### Computed density of states near the Fermi level and net spin moment per atom of selected crystals of three elements

For 8 crystals of three elements, the density of states near the Fermi level and net spin moment per atom were calculated with PBE, using VASP, and are listed in the table. The structures used here come from an earlier relaxation with PBEsol.

| crystal | structure | DOS within 0.2 eV of the Fermi level (states/eV per atom) | net moment per atom (μB) |
|---|---|---|---|
| FeMoB2 | Pmc2_1 | 0.60 | 0.4 |
| HfVS4 | R-3m | 0.45 | 0.3 |
| Fe2Ni3Pt3 | P4mm | 0.89 | 1.1 |
| NbMnSn2 | P2_1 | 0.69 | 0.7 |
| FeCoB2 | P2_1/m | 0.65 | 0.3 |
| MnFe4Co3 | P4/mmm | 0.89 | 2.1 |
| Mn2NiO3 | P-3m1 | 1.09 | 1.6 |
| NbMnB | Fmmm | 0.76 | 0.3 |

On average, the net spin moment per atom is 0.3 μB for the 3 crystals that contain boron, and 1.2 μB for the rest. As a rule, the density of states near the Fermi level is higher where the net spin moment per atom is larger, though the trend is not strict. For FeMoB2 and NbMnB, the relation is reversed. The net spin moment per atom of FeMoB2 is larger (0.4 μB against 0.3 μB), but its density of states near the Fermi level is lower (0.60 states/eV per atom against 0.76 states/eV per atom).